Calculated shear modulus, elastic constant C13 and elastic constant C12 for a set of crystals that contain phosphorus

The following table presents the shear modulus, elastic constant C13 and elastic constant C12 of 12 crystals that contain phosphorus, as calculated with HSE06 using the unnamed plane-wave code.

```
crystal             shear modulus (GPa)  C13 (GPa)  C12 (GPa)
GaRh5P (P4/mmm)                    97.2        202     185.73
GaPd5P (P4/mmm)                    69.9        120     171.38
GaNi5P (P4/mmm)                    99.8        140     163.43
Ta6As5P (P-62m)                   123.1        153     115.39
Sr2NiCuP2 (P-6m2)                  42.6         35      66.82
AlB2SbP2 (P3m1)                    82.5         46      50.92
Al3CuP2S2 (P-4m2)                  42.1         65      37.39
GaIn3Sb2P2 (R3m)                   31.0         30      35.15
Al3CuP2Se2 (P-4m2)                 38.3         60      34.74
Ga2CuPS2 (I-4m2)                   42.4         62      33.06
Al3CuP2Te2 (P-4m2)                 35.0         53      31.62
Ga2CuPSe2 (I-4m2)                  37.3         55      30.12
```

A higher shear modulus is, for the most part, accompanied by a higher elastic constant C12. Ta6As5P and GaRh5P do not follow the tendency. The shear modulus is 123.1 GPa for Ta6As5P and 97.2 GPa for GaRh5P, so higher for Ta6As5P, while the elastic constant C12 of Ta6As5P (115.39 GPa) is lower than that of GaRh5P (185.73 GPa). In the comparison of Ga2CuPS2 with GaIn3Sb2P2, the expected relation is again not observed: Ga2CuPS2 shows the higher shear modulus (42.4 GPa versus 31.0 GPa), and yet its elastic constant C12 of 33.06 GPa is lower than the value of 35.15 GPa for GaIn3Sb2P2.